Density of states near the Fermi level, mean nearest-neighbour distance and surface energy of films with (001) faces

The table below lists the density of states near the Fermi level, mean nearest-neighbour distance and surface energy of 9 films with (001) faces, all calculated with r2SCAN in the unnamed code.

```
crystal	crystal structure	film	DOS within 0.2 eV of the Fermi level (states/eV per atom)	mean nearest-neighbour distance (Å)	surface energy (J/m²)
CsSeO4(001)	I4_1/amd	7.3 Å	1.4	1.882	0.1
AlCo(001)	P2_13	9.2 Å	1.0	2.363	2.4
Ni3Sn2(001)	Pnma	12.3 Å	0.6	2.509	1.3
PtSi(001)	Pnma	6.0 Å	0.5	2.404	1.6
Sn4S5(001)	I4/m	8.3 Å	0.4	2.659	0.3
Al(001)	fcc	10.0 Å	0.4	2.819	1.1
ThN(001)	rock salt	10.2 Å	0.4	2.399	1.2
W2MoSi6(001)	C2/m	13.4 Å	0.3	2.538	2.9
Ag(001)	fcc	4.1 Å	0.3	2.860	1.0
```

- As a rule, though with exceptions, the mean nearest-neighbour distance is smaller where the density of states near the Fermi level is higher.
- This does not hold for Ni3Sn2(001) and ThN(001), though: the density of states near the Fermi level of Ni3Sn2(001) is higher (0.6 states/eV per atom compared with 0.4 states/eV per atom), yet its mean nearest-neighbour distance is larger than that of ThN(001) (2.509 Å compared with 2.399 Å).
- Al(001) and W2MoSi6(001) are another exception: Al(001) has the higher density of states near the Fermi level (0.4 states/eV per atom against 0.3 states/eV per atom), yet its mean nearest-neighbour distance is larger (2.819 Å against 2.538 Å).